## Calculated maximum atomic spin moments of crystals of space group P2/m

For 7 crystals of space group P2/m, the maximum atomic spin moments were calculated with LAK, using VASP 6.6.1. The results are given in the table below. The geometries used here come from a relaxation carried out beforehand with PBE+D3(BJ). The mean atomic mass is not a result of the calculations, but follows directly from the formula.

| crystal | max. spin moment of an atom (μB) | mean atomic mass (u) |
|---|---|---|
| NbVSn2S8 | 1.63 | 53.1 |
| VPtS4 | 1.30 | 62.4 |
| VPtSe4 | 1.58 | 93.7 |
| ZrHfV2Te8 | 1.64 | 116.0 |
| NbVSn2Te8 | 2.00 | 116.8 |
| VPtTe4 | 1.87 | 126.1 |
| ZrHfTaVTe8 | 1.99 | 126.9 |

In most cases, the crystals with a larger maximum atomic spin moment are also those with a higher mean atomic mass. The tendency does not hold for every pair. For NbVSn2S8, the maximum atomic spin moment is larger than for VPtS4 (1.63 μB and 1.30 μB), but the mean atomic mass is lower (53.1 u and 62.4 u). For VPtS4 1.30 μB, VPtSe4 1.58 μB, VPtTe4 1.87 μB, where one element is replaced by the next one down its group, the maximum atomic spin moment increases at each step. The largest maximum atomic spin moment in the table belongs to NbVSn2Te8, at 2.00 μB, and the smallest to VPtS4, at 1.30 μB.